# Table of Debye temperature and density for crystals of two elements

All values in the table below are results of calculations with PBE in VASP. They give the Debye temperature and density of 17 crystals of two elements. PBE usually gives volumes slightly larger than measured, and hence densities slightly too low.

| crystal | elastic Debye temperature (K) | density (g/cm³) |
|---|---|---|
| HfAl3 (I4/mmm) | 460.15 | 6.264 |
| CoF2 (rutile) | 396.70 | 4.486 |
| CoCu2 (I4/mmm) | 367.16 | 8.851 |
| GaIr (CsCl type) | 228.46 | 15.207 |
| CuBr (wurtzite) | 178.45 | 5.070 |
| Ta2Ag (CdI2 type) | 227.04 | 14.246 |
| TaN (WC type) | 597.21 | 14.791 |
| ZnPt3 (Cu3Au type) | 266.77 | 17.821 |
| In3Au (P4/mmm) | 90.80 | 9.111 |
| RbCl (CsCl type) | 172.34 | 3.137 |
| GeSn (wurtzite) | 246.09 | 5.305 |
| AlAs (rock salt) | 340.15 | 4.536 |
| HfO2 (rutile) | 480.21 | 9.191 |
| PdS (P4_2/m) | 287.16 | 6.515 |
| CoRh (WC type) | 463.11 | 10.473 |
| SiC (P6_3mc) | 1145.25 | 3.172 |
| ZnPd (P4/mmm) | 310.75 | 9.866 |

A relation between the Debye temperature and the density is not apparent from these data. Of all crystals listed, SiC has the highest Debye temperature (1145.25 K) and In3Au the lowest (90.80 K).